Using SIESTA with PBE, the band gap and ionisation energy were calculated for each of 14 films with (11-20) faces that contain tellurium, and the table records the results. All crystal structures had been relaxed beforehand with PBEsol.

| crystal | crystal structure | film | band gap (eV) | ionisation energy (eV) |
|---|---|---|---|---|
| Zn2TeS(11-20) | R3m | 4.0 Å | 3.14 | 5.746 |
| Sc2Tl5Bi3Te10(11-20) | – | 11 Å, Sc at the surface | 0.48 | 4.428 |
| GeTe(11-20) | R3m | 12.5 Å | 0.62 | 4.551 |
| Cd5TeSeS3(11-20) | R3m | 4.2 Å | 2.35 | 5.641 |
| AlCuTe2(11-20) | P3m1 | 8.5 Å | 0.98 | 5.093 |
| Pb5Te4Se(11-20) | R-3m | 9.0 Å | 0.93 | 4.619 |
| MnZnTe2(11-20) | R3m | 6.5 Å | 0.16 | 4.518 |
| MgHgTeSe(11-20) | R3m | 4.4 Å | 2.19 | 5.589 |
| Zn5TeSe2S2(11-20) | R3m | 4.0 Å | 3.24 | 5.661 |
| Zn2HgTe2Se(11-20) | P3m1 | 8.6 Å | 1.61 | 5.130 |
| PdTeSe(11-20) | P3m1 | 3.9 Å | 0.19 | 4.259 |
| Mn3Cd2Te5(11-20) | R3m | 9.0 Å | 0.15 | 4.588 |
| Cd3HgTe3Se(11-20) | R3m | 9.1 Å | 1.41 | 5.188 |
| ZnCdTe2(11-20) | R3m | 6.6 Å | 1.82 | 5.128 |

Crystals with a larger band gap mostly had a higher ionisation energy as well, though the tendency was not strict. Comparing Sc2Tl5Bi3Te10(11-20) with Mn3Cd2Te5(11-20) gave a counterexample. The band gap of Sc2Tl5Bi3Te10(11-20), 0.48 eV, was larger than that of Mn3Cd2Te5(11-20), 0.15 eV, whereas its ionisation energy, 4.428 eV, was lower than the 4.588 eV found for Mn3Cd2Te5(11-20). Another departure appeared when ZnCdTe2(11-20) was compared with Cd3HgTe3Se(11-20). Although ZnCdTe2(11-20) had a larger band gap (1.82 eV versus 1.41 eV), the ionisation energy we obtained for it, 5.128 eV, was lower than that of Cd3HgTe3Se(11-20), which was 5.188 eV. Taking only the 3 crystals that contain sulfur, we obtained a mean band gap of 2.91 eV, compared with 0.96 eV for all others. Reading down the column, we found the largest band gap for Zn5TeSe2S2(11-20) (3.24 eV) and the smallest band gap for Mn3Cd2Te5(11-20) (0.15 eV).